### Table of net spin moment per atom and density of states near the Fermi level for films that contain chromium

For 15 films that contain chromium, the net spin moment per atom and density of states near the Fermi level were calculated in the unnamed plane-wave code with r2SCAN, and the table collects the results. The structures had been relaxed beforehand with PBEsol.

```json
[
  {"crystal": "CrW2MoN4(010)", "crystal structure": "Cm", "film": "4.2 Å", "net moment per atom (μB)": 0.2, "DOS within 0.2 eV of the Fermi level (states/eV per atom)": 0.32},
  {"crystal": "ZrTi3CrN5(110)", "crystal structure": "I4mm", "film": "6.4 Å", "net moment per atom (μB)": 0.3, "DOS within 0.2 eV of the Fermi level (states/eV per atom)": 0.33},
  {"crystal": "Ti3CrN4(010)", "crystal structure": "C2/m", "film": "7.4 Å", "net moment per atom (μB)": 0.3, "DOS within 0.2 eV of the Fermi level (states/eV per atom)": 0.33},
  {"crystal": "Nb4CrN5(110)", "crystal structure": "I4/mmm", "film": "8.6 Å", "net moment per atom (μB)": 0.3, "DOS within 0.2 eV of the Fermi level (states/eV per atom)": 0.36},
  {"crystal": "Ti3CrCN3(010)", "crystal structure": "Cm", "film": "4.5 Å", "net moment per atom (μB)": 0.2, "DOS within 0.2 eV of the Fermi level (states/eV per atom)": 0.43},
  {"crystal": "TaCrN2(010)", "crystal structure": "Cm", "film": "6.2 Å", "net moment per atom (μB)": 0.5, "DOS within 0.2 eV of the Fermi level (states/eV per atom)": 0.48},
  {"crystal": "Mn2CrFePd2Si2(110)", "crystal structure": "–", "film": "8 Å, Cr at the surface", "net moment per atom (μB)": 1.7, "DOS within 0.2 eV of the Fermi level (states/eV per atom)": 0.51},
  {"crystal": "CrCoSi2(001)", "crystal structure": "P2_1", "film": "4.5 Å", "net moment per atom (μB)": 0.8, "DOS within 0.2 eV of the Fermi level (states/eV per atom)": 0.51},
  {"crystal": "Cr2GaC(10-10)", "crystal structure": "P6_3/mmc", "film": "9.8 Å", "net moment per atom (μB)": 0.8, "DOS within 0.2 eV of the Fermi level (states/eV per atom)": 0.55},
  {"crystal": "BaCr2As2(101)", "crystal structure": "I4/mmm", "film": "11.4 Å", "net moment per atom (μB)": 1.2, "DOS within 0.2 eV of the Fermi level (states/eV per atom)": 0.56},
  {"crystal": "MnCrAs2(010)", "crystal structure": "–", "film": "12 Å, Cr at the surface", "net moment per atom (μB)": 1.3, "DOS within 0.2 eV of the Fermi level (states/eV per atom)": 0.56},
  {"crystal": "TiCr2S4(001)", "crystal structure": "C2/m", "film": "15.8 Å", "net moment per atom (μB)": 0.9, "DOS within 0.2 eV of the Fermi level (states/eV per atom)": 0.57},
  {"crystal": "Mn2CrMoAs4(010)", "crystal structure": "–", "film": "12 Å, Mo at the surface", "net moment per atom (μB)": 0.9, "DOS within 0.2 eV of the Fermi level (states/eV per atom)": 0.60},
  {"crystal": "MnCrNiPd(110)", "crystal structure": "–", "film": "8 Å, Cr at the surface", "net moment per atom (μB)": 2.2, "DOS within 0.2 eV of the Fermi level (states/eV per atom)": 0.69},
  {"crystal": "VMn2CrAs4(010)", "crystal structure": "–", "film": "12 Å, V at the surface", "net moment per atom (μB)": 1.2, "DOS within 0.2 eV of the Fermi level (states/eV per atom)": 0.72}
]
```

Crystals with a higher density of states near the Fermi level mostly had a larger net spin moment per atom as well. One exception was TiCr2S4(001): its density of states near the Fermi level was higher than that of Mn2CrFePd2Si2(110) (0.57 states/eV per atom against 0.51 states/eV per atom), yet its net spin moment per atom was smaller (0.9 μB against 1.7 μB). The mean net spin moment per atom was 0.3 μB for the 6 crystals that contain nitrogen, against 1.2 μB for the rest.